# Calculated change in volume per atom and maximum gap near the Fermi level for point defects in crystals that contain hafnium

The table gives change in volume per atom and maximum gap near the Fermi level for 18 point defects in crystals that contain hafnium, calculated with r2SCAN+D3(BJ) in VASP.

| crystal | crystal structure | defect | change in volume (%) | max. gap near the Fermi level (eV) |
|---|---|---|---|---|
| ZrHf4S10 | C2/m | 10% As | -0.505 | 0.3 |
| HfSn4Se10 | P-3m1 | 8.33% Bi | 0.731 | 0.4 |
| HfPtSe2S2 | Pm | P-doped, cell of 24 atoms | -0.995 | 0.5 |
| Hf3Se5S | P3m1 | Br-doped, cell of 36 atoms | -0.200 | 0.5 |
| Zr2HfSe6 | P-31m | Ti-doped, cell of 27 atoms | -1.494 | 0.5 |
| ZrHf2Se2S4 | C2/m | 25% As | -1.723 | 0.5 |
| HfSeS | P-3m1 | Zr-doped, cell of 24 atoms | 0.261 | 0.6 |
| HfTiS4 | P-3m1 | Sc-doped, cell of 24 atoms | 0.565 | 0.7 |
| ZrHf2Se4S2 | Cm | As-doped, cell of 27 atoms | -1.241 | 0.7 |
| HfSnS4 | P3m1 | P-doped, cell of 24 atoms | -0.685 | 0.7 |
| Hf2Se3S | P3m1 | Zr-doped, cell of 24 atoms | 0.255 | 0.7 |
| ZrHfSeS3 | P3m1 | Cl-doped, cell of 24 atoms | -0.318 | 0.8 |
| HfSe2 | CdI2 type | 5.56% In | -0.014 | 0.8 |
| Hf3SeS5 | P3m1 | Zr-doped, cell of 36 atoms | 0.154 | 0.9 |
| ZrHfS4 | P2/m | Sb-doped, cell of 24 atoms | 0.974 | 0.9 |
| HfS2 | CdI2 type | P-doped, cell of 27 atoms | -1.458 | 1.0 |
| Zr2HfS6 | P-3m1 | Ti-doped, cell of 36 atoms | -1.140 | 1.0 |
| Hf2SnS6 | P-3m1 | Cl-doped, cell of 36 atoms | -0.345 | 1.3 |

The change in volume per atom is largest for Sb-doped ZrHfS4 and smallest for ZrHf2Se2S4 with 25% As. Change in volume per atom and maximum gap near the Fermi level show no clear relation in this table.